### Results for crystals of two elements: effective hole mass and band gap

Here you will find 11 crystals of two elements together with their effective hole mass and band gap. Every value comes from a GLLB-SC calculation run in GPAW. Before these calculations, the crystal structures had been relaxed with PBEsol.

| crystal | hole mass (mₑ) | band gap (eV) |
|---|---|---|
| CaF2 (fluorite) | 2.502 | 13.05 |
| SiO2 (I-42d) | 3.350 | 10.20 |
| HfO2 (I4_1/amd) | 1.144 | 7.60 |
| HfO2 (P4_2/mnm) | 2.372 | 7.01 |
| CaH2 (Pnma) | 1.750 | 5.77 |
| Na2Se (antifluorite) | 1.085 | 4.82 |
| BeSe (zinc blende) | 0.384 | 4.18 |
| Cs3Sb (Fm-3m) | 0.982 | 2.67 |
| ZnSe (P6_3mc) | 0.297 | 2.39 |
| GaP (wurtzite) | 0.300 | 2.27 |
| Si9Ge (I-4) | 0.231 | 1.01 |

At the upper end of the band gap range is CaF2, with 13.05 eV. At the lower end is Si9Ge, with 1.01 eV. As a rule of thumb for this set, the larger the effective hole mass, the larger the band gap, with some exceptions. An example that goes the other way: the effective hole mass of SiO2 (3.350 mₑ) is larger than that of CaF2 (2.502 mₑ), and still SiO2 has a smaller band gap, 10.20 eV compared with 13.05 eV.